Films that contain arsenic, calculated band gap, electron affinity and ionisation energy

For 10 films that contain arsenic, band gap, electron affinity and ionisation energy were calculated with HSE06 using VASP and are tabulated below. Geometries come from a prior relaxation with PBE.

| crystal | crystal structure | film | band gap (eV) | electron affinity (eV) | ionisation energy (eV) |
|---|---|---|---|---|---|
| Al2BiAs(11-20) | R3m | 8.6 Å | 1.3 | 3.72 | 5.0 |
| In6BiSb3As2(11-20) | – | 7 Å, As at the surface | 0.8 | 4.21 | 5.0 |
| In3AsP2(010) | Imm2 | 6.4 Å | 1.1 | 4.27 | 5.4 |
| Al3SbAs2(100) | I-4m2 | 8.3 Å | 1.5 | 3.95 | 5.4 |
| Al3SbAsP(010) | Imm2 | 4.1 Å | 2.1 | 3.40 | 5.5 |
| Al5SbAs3P(010) | Imm2 | 4.1 Å | 2.1 | 3.44 | 5.5 |
| Ga2SbAs(11-20) | P3m1 | 4.2 Å | 2.2 | 3.50 | 5.7 |
| Al4SbAsP2(010) | Cm | 8.1 Å | 1.8 | 4.01 | 5.8 |
| Al3As2P(11-20) | P3m1 | 6.0 Å | 1.0 | 4.90 | 5.9 |
| Cd2AsCl(11-20) | P3m1 | 4.5 Å | 2.5 | 3.42 | 5.9 |

The band gap ranges from 0.8 eV for In6BiSb3As2(11-20) to 2.5 eV for Cd2AsCl(11-20). Crystals with a larger band gap mostly have a smaller electron affinity. The trend does not hold for Al4SbAsP2(010) and Al2BiAs(11-20). Al4SbAsP2(010) has the larger band gap, 1.8 eV against 1.3 eV, but its electron affinity is larger, 4.01 eV against 3.72 eV.